### Calculated formation energy and net spin moment per atom of crystals of space group Imma

Each row holds one of 13 crystals of space group Imma. The columns give the formation energy and net spin moment per atom, calculated with PBE in VASP.

| crystal | formation energy (eV/atom) | net moment per atom (μB) |
|---|---|---|
| La3Ni5P | -0.515 | 0.00 |
| CoSi12B2 | 0.286 | 0.00 |
| MnZnNiO4 | -1.395 | 0.14 |
| VSnS4 | -0.528 | 0.17 |
| NbVMn | -0.177 | 0.20 |
| Co2RuO4 | -0.895 | 0.38 |
| MnAlInCo | 0.024 | 0.63 |
| TiBrCl | -1.031 | 0.67 |
| CaMnSnO4 | -1.960 | 0.71 |
| Co2PtO4 | -0.625 | 0.80 |
| NaFe3Si2 | -0.083 | 0.82 |
| MnFeCuO4 | -1.253 | 0.85 |
| LaMnCu | 0.093 | 0.92 |

The formation energy varies without a clear pattern when the crystals are compared by net spin moment per atom.